### Computed density of states near the Fermi level and surface energy for selected films that contain copper

The table below listed the density of states near the Fermi level and surface energy of 6 films that contain copper, all calculated with PBEsol in VASP 6.6.1.

| crystal | crystal structure | film | DOS within 0.2 eV of the Fermi level (states/eV per atom) | surface energy (J/m²) |
|---|---|---|---|---|
| CuAuTe(010) | Cmcm | 13.3 Å | 0.3 | 0.3 |
| Al2CuAg(11-20) | P-6m2 | 8.5 Å | 0.4 | 1.1 |
| Al2Cu(001) | P2/m | 13.1 Å | 0.4 | 1.1 |
| TiAlCoCu(110) | P4mm | 6.0 Å | 0.6 | 1.9 |
| LaCu2(11-20) | P6/mmm | 6.4 Å | 0.9 | 1.3 |
| NbCu(10-10) | NiAs type | 3.4 Å | 2.4 | 2.3 |

At one end of the range stood NbCu(10-10), with a density of states near the Fermi level of 2.4 states/eV per atom, the highest density of states near the Fermi level in the table. At the other end stood CuAuTe(010), with 0.3 states/eV per atom. As a rule, though not without exceptions, the crystals with the higher density of states near the Fermi level were also those with the higher surface energy.

Comparing LaCu2(11-20) with TiAlCoCu(110) gave a counterexample. The density of states near the Fermi level of LaCu2(11-20), 0.9 states/eV per atom, was higher than that of TiAlCoCu(110), 0.6 states/eV per atom, whereas its surface energy, 1.3 J/m², was lower than the 1.9 J/m² found for TiAlCoCu(110). Taking only the 3 crystals that contain aluminium, we obtained a mean density of states near the Fermi level of 0.5 states/eV per atom, compared with 1.2 states/eV per atom for all others.